This table covers 18 films with (001) faces that contain germanium. For each, the mean nearest-neighbour distance and work function were computed with r2SCAN. The unnamed code was used.

\begin{tabular}{lrrrr}
\hline
crystal & crystal structure & film & mean nearest-neighbour distance (Å) & work function (eV) \\
\hline
ThGe2(001) & Cmcm & 7.9 Å & 2.72 & 3.73 \\
AlNi4Ge3(001) & – & 12 Å, Al at the surface & 2.32 & 3.94 \\
AlNi3Ge2(001) & – & 9 Å, Al at the surface & 2.32 & 4.04 \\
YGe3(001) & Cmcm & 9.7 Å & 2.60 & 4.09 \\
Th3Hf2Ge10(001) & – & 10 Å, Hf at the surface & 2.71 & 4.32 \\
CoNiSiGe(001) & P2\_1/m & 11.7 Å & 2.27 & 4.32 \\
Ni4SiGe3(001) & – & 12 Å, Si at the surface & 2.30 & 4.39 \\
NiPdGe(001) & P4/nmm & 18.6 Å & 2.41 & 4.39 \\
Ni3SiGe2(001) & – & 9 Å, Si at the surface & 2.29 & 4.43 \\
NiPdSiGe(001) & P2\_1 & 16.7 Å & 2.36 & 4.52 \\
CoNi2RuSi2Ge2(001) & – & 9 Å, Ru at the surface & 2.35 & 4.52 \\
RhGe(001) & P2\_13 & 4.8 Å & 2.47 & 4.52 \\
Pd4Si3Ge(001) & – & 12 Å, Ge at the surface & 2.43 & 4.57 \\
WGe(001) & P2\_13 & 5.0 Å & 2.54 & 4.60 \\
NiGe(001) & – & 9 Å, Ge at the surface & 2.33 & 4.62 \\
CoNi2IrSi2Ge2(001) & – & 9 Å, Ir at the surface & 2.32 & 4.67 \\
NiRuGe2(001) & P2\_1 & 4.7 Å & 2.43 & 4.74 \\
CoIrSiGe(001) & P2\_1 & 4.7 Å & 2.30 & 4.75 \\
\hline
\end{tabular}

The mean nearest-neighbour distance ranges from 2.27 Å for CoNiSiGe(001) to 2.72 Å for ThGe2(001). In this table, no clear relation is seen between work function and mean nearest-neighbour distance.